Table contents: density and volume per atom of 10 crystals of space group R-3m that contain selenium, from PBE calculations performed with VASP. The mean atomic masses listed are formula-based values, not calculation results.

```
crystal,mean atomic mass (u),density (g/cm³),volume per atom (Å³)
Pt2SnSe3,124.30,10.092,20.45
Hg2Se,160.05,9.984,26.62
BaCd3Se4,98.81,6.439,25.48
LiBiSe2,93.47,6.314,24.58
CuSbSe4,83.53,6.057,22.90
Cd2Se3,92.35,5.862,26.16
Se,78.97,5.790,22.65
Na2Hg2Se3,97.72,5.698,28.48
Sb2Se3,96.09,5.466,29.19
B3Se2,38.07,4.875,12.97
```

- A higher mean atomic mass is mostly accompanied by a higher density.
- For Na2Hg2Se3 and CuSbSe4 the trend does not hold: Na2Hg2Se3 has the higher mean atomic mass (97.72 u, 83.53 u for CuSbSe4), and its density of 5.698 g/cm³ is lower than the 6.057 g/cm³ of CuSbSe4.
- Although its atoms are heavier, Na2Hg2Se3 is less dense than CuSbSe4 because each atom takes up more room (28.48 Å³ against 22.90 Å³). Density being the mean atomic mass over the volume per atom, the volume difference outweighs the mass difference.
- A second exception is Sb2Se3 against Cd2Se3: the mean atomic mass of Sb2Se3 is higher (96.09 u against 92.35 u), yet its density is lower (5.466 g/cm³ against 5.862 g/cm³).
- Density is the mean atomic mass divided by the volume per atom. For Sb2Se3 the volume per atom is 29.19 Å³, against 26.16 Å³ for Cd2Se3, which makes Sb2Se3 less dense despite its heavier atoms.
- The density of Pt2SnSe3, 10.092 g/cm³, is the maximum of the set. The minimum, 4.875 g/cm³, belongs to B3Se2.